## Calculated maximum gap near the Fermi level and substitution energy for point defects in crystals that contain zinc

The following table gives calculated values of maximum gap near the Fermi level and substitution energy for 14 point defects in crystals that contain zinc. All calculations used PBEsol and were run in VASP.

\begin{tabular}{lrrrr}
\hline
crystal & crystal structure & defect & max. gap near the Fermi level (eV) & substitution energy (eV) \\
\hline
Zn2CdHgSe2S2 & Pm & Li-doped, cell of 32 atoms & 0.7 & -1.2 \\
HfZn2SnO6 & R3 & Ga-doped, cell of 40 atoms & 2.4 & 0.7 \\
Zn3P2S8 & P-4n2 & Ga-doped, cell of 26 atoms & 1.4 & 1.6 \\
Zn4SeS3 & R3m & Hg-doped, cell of 32 atoms & 1.4 & 1.4 \\
Zn2Cd2SeS3 & P3m1 & Hg-doped, cell of 32 atoms & 0.6 & 1.1 \\
MgZnO2 & Cm & Ga-doped, −1.5\% biaxial strain in the (10-10) plane, cell of 36 atoms & 1.5 & -0.1 \\
Zn2Cd4Se5S & P3m1 & Mg-doped, cell of 36 atoms & 0.7 & -1.2 \\
Zn3Cd2S5 & R3m & B-doped, cell of 30 atoms & 1.0 & 3.2 \\
ScZnAlO4 & R3m & Cu-doped, −3\% biaxial strain in the (0001) plane, cell of 28 atoms & 2.3 & 2.5 \\
MgZn4Se4S & R3m & B-doped, cell of 30 atoms & 0.9 & 3.5 \\
ZnCd3Se4 & P-43m & In-doped, cell of 32 atoms & 0.5 & 0.9 \\
MgZnCd2O4 & P3m1 & Li-doped, cell of 32 atoms & 0.6 & 3.2 \\
ZnCdSn2O6 & R3 & Ta-doped, cell of 40 atoms & 1.3 & -3.2 \\
MgZn5O6 & P31m & F-doped, cell of 36 atoms & 1.0 & 0.2 \\
\hline
\end{tabular}

Reading down the maximum gap near the Fermi level column, the largest value is that of Ga-doped HfZn2SnO6, 2.4 eV, and the smallest value is that of In-doped ZnCd3Se4, 0.5 eV. Knowing the substitution energy of a crystal in this table says little about its maximum gap near the Fermi level. The mean maximum gap near the Fermi level is 0.8 eV over the 7 crystals that contain cadmium and 1.6 eV over the rest.